Here 11 point defects in crystals that contain oxygen are compared by their maximum shift of a host atom, outward shift of the neighbours and gap between filled and empty levels, each value calculated with PBE as implemented in VASP.

```
crystal    crystal structure                                      defect  max. shift of a host atom (Å)  mean outward shift of neighbours (Å)  gap between filled and empty levels (eV)
SiO2                  Pna2_1   O vacancy (site 2 of 2), cell of 23 atoms                          0.579                                  −0.3                                       5.5
SiGeO4                   I-4                 O vacancy, cell of 29 atoms                          0.611                                  −0.3                                       4.3
Si2GeO6                   C2   O vacancy (site 3 of 3), cell of 35 atoms                          0.596                                  −0.3                                       4.1
Mg7ZnO8                 C2/m   O vacancy (site 4 of 4), cell of 31 atoms                          0.524                                   0.0                                       2.5
TaAsO5                  Pnma         As-on-Ta antisite, cell of 28 atoms                          0.354                                  −0.1                                       1.6
Mg2SiGeO6                 Cm  Mg vacancy (6-fold site), cell of 29 atoms                          0.193                                   0.0                                       0.0
Ba2ZrTiO6               P4mm  O vacancy (next to 2 Zr), cell of 29 atoms                          0.074                                   0.0                                       0.0
CdAl2O4               spinel         Al-on-Cd antisite, cell of 28 atoms                          0.276                                  −0.3                                       0.0
TaAlPb2O6             P4/mmm  O vacancy (next to 2 Ta), cell of 29 atoms                          0.111                                   0.0                                       0.0
Y2O3                    R-3c                 Y vacancy, cell of 29 atoms                          0.335                                   0.3                                       0.0
LiNbO3                   R-3                Nb vacancy, cell of 39 atoms                          0.536                                   0.5                                       0.0
```

The maximum shift of a host atom ranges from 0.074 Å for the O vacancy in Ba2ZrTiO6 up to 0.611 Å for the O vacancy in SiGeO4. As a rule, though not without exceptions, a larger gap between filled and empty levels goes together with a larger maximum shift of a host atom in this table. The As-on-Ta antisite in TaAsO5 runs against this trend. Its gap between filled and empty levels is larger than that of the Nb vacancy in LiNbO3 (1.6 eV against 0.0 eV), yet its maximum shift of a host atom is smaller (0.354 Å against 0.536 Å). Splitting the table helps. For the 4 crystals that contain silicon, the mean maximum shift of a host atom is 0.495 Å, and for the remaining ones it is 0.316 Å.